Using PBE+D4 as implemented in VASP, the electron affinity and band gap of 8 films that contain oxygen were calculated. The results are shown below. The crystal structures had been relaxed with PBEsol before these calculations.

| crystal | crystal structure | film | electron affinity (eV) | band gap (eV) |
|---|---|---|---|---|
| K3Ca3C3S2O7F3(11-20) | – | 8 Å, S at the surface | 2.141 | 3.39 |
| Na2LiN3O6(010) | Imm2 | 15.4 Å | 2.844 | 2.18 |
| Bi2O3(010) | P2_1/c | 16.2 Å | 2.896 | 2.10 |
| Bi2TeO2(101) | I4/mmm | 3.8 Å | 3.577 | 0.97 |
| CO2(001) | P4_12_12 | 5.6 Å | 3.667 | 5.39 |
| Ga2O3(0001) | R-3c | 9.0 Å | 4.007 | 2.92 |
| GaInO3(0001) | R-3 | 14.1 Å | 4.353 | 1.79 |
| SiO2(0001) | P3_221 | 9.1 Å | 4.620 | 3.74 |

The band gap does not follow the electron affinity in any clear way here. The electron affinity is largest for SiO2(0001) and smallest for K3Ca3C3S2O7F3(11-20), with values of 4.620 eV and 2.141 eV.